Crystals of space group I-4 and their minimum direct gaps

Below are 8 crystals of space group I-4. The columns give their minimum direct gaps. These values come from RPBE calculations in GPAW 26.7.0. The geometry of each crystal was first relaxed with r2SCAN. The mean atomic mass does not come from the calculations. The formula fixes it.

| crystal | minimum direct gap (eV) | mean atomic mass (u) |
|---|---|---|
| TiSnSe4 | 0.9 | 80.4 |
| GeSnSe4 | 1.6 | 84.5 |
| SnSiO4 | 3.7 | 35.1 |
| Mg4HgTe5 | 1.7 | 93.6 |
| VBO4 | 2.9 | 21.0 |
| SiGeO4 | 5.1 | 27.5 |
| SiSnSe4 | 1.8 | 77.1 |
| ZrSnSe4 | 1.2 | 87.6 |

The minimum direct gap mostly falls as the mean atomic mass grows. A few crystals may break this pattern. Compare Mg4HgTe5 with TiSnSe4. The mean atomic mass is higher for Mg4HgTe5, at 93.6 u against 80.4 u. The minimum direct gap of Mg4HgTe5, 1.7 eV, is nevertheless larger than that of TiSnSe4, 0.9 eV. Among the crystals here, 3 contain oxygen. For these, the minimum direct gap averages 3.9 eV. For all others it averages 1.4 eV.